Crystals of space group R32: calculated mean nearest-neighbour distance and density

The table below lists the mean nearest-neighbour distance and density of 10 crystals of space group R32. All values were calculated with PBEsol in VASP 6.6.1. The calculations themselves did not show that all the crystals were attainable, and some were known only as theoretical structures.

| crystal | mean nearest-neighbour distance (Å) | density (g/cm³) |
|---|---|---|
| LaCo3B4O12 | 1.50 | 4.987 |
| KBe2BBr2O3 | 1.83 | 2.868 |
| CaTiCo2O6 | 1.91 | 5.371 |
| AlAg3O3 | 1.91 | 6.654 |
| CaHfCo2O6 | 1.93 | 7.522 |
| CaZrCo2O6 | 1.94 | 5.963 |
| SrHf3O6 | 2.08 | 9.403 |
| VAlSe3 | 2.52 | 5.269 |
| PtRu2 | 2.68 | 15.858 |
| Zr3Nb2Al | 3.00 | 6.902 |

The highest density in the table was found for PtRu2 (15.858 g/cm³), the lowest for KBe2BBr2O3 (2.868 g/cm³). A tendency was apparent for the density to be higher in crystals whose mean nearest-neighbour distance was larger.

A comparison of VAlSe3 and AlAg3O3 gave a contrary result: VAlSe3 had a larger mean nearest-neighbour distance (2.52 Å, against 1.91 Å for AlAg3O3), but its density was lower (5.269 g/cm³, against 6.654 g/cm³). Zr3Nb2Al and SrHf3O6 also departed from the tendency: the mean nearest-neighbour distance of Zr3Nb2Al was larger (3.00 Å compared with 2.08 Å), but its density (6.902 g/cm³) was lower than the density of SrHf3O6 (9.403 g/cm³). The density increased steadily down the group in the series CaTiCo2O6 5.371 g/cm³, CaZrCo2O6 5.963 g/cm³, CaHfCo2O6 7.522 g/cm³. Separating the 7 crystals that contain oxygen from the others gave a mean density of 6.110 g/cm³ for the former and 9.343 g/cm³ for the latter.